Below are 10 crystals that contain sulfur, each with its volume per atom, formation energy and band gap as calculated with PBEsol in VASP.

\begin{tabular}{lrrrr}
\hline
crystal & structure & volume per atom (Å³) & formation energy (eV/atom) & band gap (eV) \\
\hline
Fe2CS & Pmc2\_1 & 9.70 & -0.068 & 0.000 \\
HfSeSN2 & I-4m2 & 15.38 & -0.214 & 0.000 \\
CaLaNi2S6 & Fm-3m & 17.92 & -0.924 & 0.000 \\
Mg8TeSe4S3 & R-3m & 19.86 & -1.248 & 1.342 \\
Zn4HgSeS4 & R3m & 21.02 & -0.632 & 0.874 \\
CaTiSb2S6 & R3 & 22.94 & -0.915 & 0.684 \\
RbInS2 & P6\_3/mmc & 24.76 & -0.911 & 1.856 \\
KGdS2 & R-3m & 25.61 & -1.917 & 1.804 \\
MgHg3Se2S2 & Cm & 26.46 & -0.444 & 0.000 \\
Hg4TeS3 & P-4m2 & 27.63 & -0.147 & 0.000 \\
\hline
\end{tabular}

A close match in formation energy (-0.915 eV/atom for CaTiSb2S6, -0.911 eV/atom for RbInS2) comes with a clear difference in band gap (0.684 eV for CaTiSb2S6, 1.856 eV for RbInS2). A higher formation energy tends to go with a smaller band gap in this table. Zn4HgSeS4 departs from this tendency: its formation energy is higher than that of CaLaNi2S6 (-0.632 eV/atom against -0.924 eV/atom), yet its band gap is larger (0.874 eV against 0.000 eV). Whether each of these crystals can actually be made lies outside what such calculations show, and some exist only on paper.